Mean nearest-neighbour distance, effective hole mass and formation energy of crystals that contain calcium

The following table brings together 6 crystals that contain calcium, with mean nearest-neighbour distance, effective hole mass and formation energy for each, as calculated with PBE in the program SIESTA.

| crystal | structure | mean nearest-neighbour distance (Å) | hole mass (mₑ) | formation energy (eV/atom) |
|---|---|---|---|---|
| CaZn3O4 | Pm | 2.014 | 0.983 | -1.8436 |
| CaLiLaHf3O9 | P3m1 | 2.089 | 1.642 | -3.2472 |
| BaCaHfTiO6 | F-43m | 2.168 | 1.213 | -3.2669 |
| Ca2ZnCl2O2 | I4/mmm | 2.352 | 0.720 | -2.3710 |
| CaHgGeSe3 | P-6 | 2.660 | 0.703 | -0.5705 |
| Sr2Ca2Bi2O | Imm2 | 2.819 | 0.171 | -1.5849 |

Broadly speaking, a larger mean nearest-neighbour distance goes hand in hand with a smaller effective hole mass in this table. The comparison between CaLiLaHf3O9 and CaZn3O4 breaks the pattern. The mean nearest-neighbour distance is 2.089 Å for CaLiLaHf3O9 and 2.014 Å for CaZn3O4, but the effective hole mass of CaLiLaHf3O9, 1.642 mₑ, is larger than the 0.983 mₑ found for CaZn3O4. CaZn3O4 has the smallest mean nearest-neighbour distance in the table (2.014 Å), and Sr2Ca2Bi2O the largest (2.819 Å).